**Density of states near the Fermi level and Fermi velocity of crystals of space group P4/mmm**

The table lists the density of states near the Fermi level and Fermi velocity of 11 crystals of space group P4/mmm, as calculated with PBE in Elk. The geometries used here had been relaxed with PBEsol. The mean atomic mass is not a result of the calculations but follows directly from the formula.

```
crystal  DOS within 0.2 eV of the Fermi level (states/eV per atom)  mean atomic mass (u)  mean Fermi velocity (×10⁵ m/s)
PdPt                                                           1.8                150.75                            3.32
NbRu2Mo                                                        1.1                 97.75                            4.61
IrRu                                                           0.9                146.64                            7.07
CuPt                                                           0.9                129.31                            4.04
TiNbRu2                                                        0.7                 85.73                            3.54
GaCuTe2                                                        0.5                 97.12                            7.76
GaCuSe2                                                        0.4                 72.80                            7.54
GaCuS2                                                         0.4                 49.35                            7.02
TaNbC2                                                         0.3                 74.47                            8.66
HfNbC2                                                         0.3                 73.85                            7.10
HfTaC2                                                         0.3                 95.87                            8.06
```

Of all entries, the Fermi velocity is highest for TaNbC2 (8.66 ×10⁵ m/s) and lowest for PdPt (3.32 ×10⁵ m/s). The Fermi velocity is mostly lower where the density of states near the Fermi level is higher.

Against this trend, the Fermi velocity of NbRu2Mo (4.61 ×10⁵ m/s) is higher than that of TiNbRu2 (3.54 ×10⁵ m/s), even though the density of states near the Fermi level of NbRu2Mo (1.1 states/eV per atom) is higher than that of TiNbRu2 (0.7 states/eV per atom). Also inconsistent with the tendency are the values for GaCuTe2 and HfNbC2. The Fermi velocity of GaCuTe2 is higher (7.76 ×10⁵ m/s against 7.10 ×10⁵ m/s), even though GaCuTe2 has the higher density of states near the Fermi level (0.5 states/eV per atom against 0.3 states/eV per atom). When the 3 crystals that contain carbon are taken separately, their mean Fermi velocity is 7.94 ×10⁵ m/s, against 5.61 ×10⁵ m/s for all others.